Films that contain nitrogen compared by mean nearest-neighbour distance and work function

Here we compare 18 films that contain nitrogen by their mean nearest-neighbour distance and work function. All values come from calculations with rev-vdW-DF2 in CP2K.

```
crystal,crystal structure,film,mean nearest-neighbour distance (Å),work function (eV)
YSc2In2N5(100),C2/m,9.5 Å,2.2015,5.311
WN(10-10),wurtzite,5.1 Å,1.9106,5.226
InBSbN(11-20),P3m1,5.4 Å,1.8308,4.692
Sc5In5As4N6(11-20),–,"8 Å, As at the surface",2.2858,4.541
Sc5In5Sb4N6(11-20),–,"8 Å, Sb at the surface",2.3563,4.388
MoN(11-20),WC type,10.0 Å,2.1429,4.360
ScInN2(11-20),–,"8 Å, N at the surface",2.1866,4.234
Zr2TaN3(10-10),–,"8 Å, Ta at the surface",2.2024,4.032
ScN(001),rock salt,13.6 Å,2.2089,3.820
Zr2HfN3(10-10),–,"8 Å, Hf at the surface",2.2317,3.720
Zr2NbN3(10-10),–,"8 Å, Nb at the surface",2.2159,3.687
Zr2N(001),rutile,4.9 Å,2.1339,3.518
Hf2CN(110),P4/mmm,9.1 Å,2.2065,3.269
HfN(11-20),wurtzite,5.2 Å,2.0351,3.231
HfTiN2(110),P4/mmm,6.6 Å,2.1324,2.712
ZrN(001),rock salt,11.4 Å,2.2517,2.546
ZrHfN2(001),I4_1/amd,9.1 Å,2.1968,2.502
Ba2N(11-20),R-3m,9.9 Å,2.5876,2.103
```

Of all entries, YSc2In2N5(100) has the largest work function, at 5.311 eV, and Ba2N(11-20) the smallest work function, at 2.103 eV. Knowing the work function of a crystal in this table tells us little about its mean nearest-neighbour distance. On average, the work function is 4.633 eV for the 5 crystals that contain indium and 3.440 eV for the rest.